Point defects in crystals that contain germanium: density of states near the Fermi level and maximum shift of a host atom from calculation

Tblite 0.8.0 calculations at the GFN1-xTB level supplied the density of states near the Fermi level and maximum shift of a host atom of the 8 point defects in crystals that contain germanium collected here.

```
crystal   crystal structure                                                                defect  DOS within 0.4 eV of the Fermi level (states/eV per atom)  max. shift of a host atom (Å)
Si2Ge7Sn                R3m           Ge-on-Si antisite (next to 3 Ge and 1 Sn), cell of 40 atoms                                                       0.09                           0.05
Ge                      R-3                                      C interstitial, cell of 33 atoms                                                       0.18                           1.00
Ge7C                  P-43m                                      C interstitial, cell of 33 atoms                                                       0.23                           0.66
SiGe7                    Cm                            Ge vacancy (site 5 of 7), cell of 31 atoms                                                       0.26                           0.16
Si2GeC                 P3m1  Ge vacancy, +2% biaxial strain in the (0001) plane, cell of 35 atoms                                                       0.24                           0.38
Ge3C                  P-4m2                   Ge vacancy (next to 2 C and 2 Ge), cell of 31 atoms                                                       0.28                           0.34
Si3Ge4Sn               P3m1                            Ge vacancy (site 4 of 4), cell of 31 atoms                                                       0.23                           0.25
SiGe4C                 P3m1                                    Si-on-C antisite, cell of 24 atoms                                                       0.26                           0.40
```

- Of all the crystals listed, the C interstitial in Ge has the largest maximum shift of a host atom (1.00 Å) and the Ge-on-Si antisite in Si2Ge7Sn the smallest maximum shift of a host atom (0.05 Å).
- No clear link between density of states near the Fermi level and maximum shift of a host atom emerges from these rows.
- A mean maximum shift of a host atom of 0.25 Å for the 5 crystals that contain silicon stands against 0.67 Å for all the others.